Here we collect the volume per atom and density of 9 crystals of three elements. The values come from calculations with Stillinger-Weber, run in LAMMPS 22 Jul 2025. The mean atomic mass comes from the chemical formula, not from the calculations.

```
crystal   structure  mean atomic mass (u)  volume per atom (Å³)  density (g/cm³)
Hg3Te2Se     C222_1                155.99                31.759            8.156
Cd3HgTe4        R3m                131.03                33.913            6.416
CdHg4Se5        R3m                130.96                28.055            7.752
CdHg2Se3       C222                125.08                27.992            7.420
Hg4SeS3          Pm                122.19                25.836            7.853
Cd8Se7S          Pm                 92.76                27.312            5.640
Zn2Cd5S7        R3m                 65.52                23.239            4.681
Zn3SeS2         R3m                 56.54                20.872            4.498
Zn4SeS3        Pmm2                 54.58                20.701            4.378
```

There is a trend between the density and the mean atomic mass. Crystals with a higher density mostly show a higher mean atomic mass. Hg4SeS3 and Cd3HgTe4 go against this trend. Hg4SeS3 has the higher density of the two, 7.853 g/cm³ against 6.416 g/cm³. Yet its mean atomic mass is lower: 122.19 u against 131.03 u. More room per atom explains why Cd3HgTe4 is less dense than Hg4SeS3. The volume per atom is 33.913 Å³ for Cd3HgTe4 and 25.836 Å³ for Hg4SeS3. This outweighs the heavier atoms of Cd3HgTe4.